## Calculated minimum optical phonon frequency and volume per atom for crystals that contain hydrogen

Calculated minimum optical phonon frequency and volume per atom are given for 6 crystals that contain hydrogen. The calculations were done with PBE+D3 in SIESTA. The mean atomic mass is not a result of the calculations. It follows from the formula.

| crystal | mean atomic mass (u) | min. optical phonon at Γ (cm⁻¹) | volume per atom (Å³) |
|---|---|---|---|
| AuBiH2F2 (R3m) | 74.33 | −507.33 | 15.04 |
| CsNaH2O2 (Pm) | 31.65 | −166.14 | 18.35 |
| Li4AsH (I4_1/a) | 17.28 | 67.54 | 14.43 |
| KNaH2O2 (Pm) | 16.02 | −266.52 | 13.02 |
| KMgH3 (cubic perovskite) | 13.29 | 174.93 | 12.97 |
| Li4PH (I4_1/a) | 9.96 | 97.46 | 13.62 |

Crystals with a higher mean atomic mass mostly have a lower minimum optical phonon frequency. This is a tendency, not a strict rule. Against this tendency, the minimum optical phonon frequency of CsNaH2O2 (−166.14 cm⁻¹) is higher than that of KNaH2O2 (−266.52 cm⁻¹), although CsNaH2O2 has a higher mean atomic mass (31.65 u against 16.02 u). At the top of the range in minimum optical phonon frequency stands KMgH3, with 174.93 cm⁻¹. At the bottom stands AuBiH2F2, with −507.33 cm⁻¹. Negative values in the table stand for imaginary frequencies. Where such a value appears, the structure is not stable in the form given.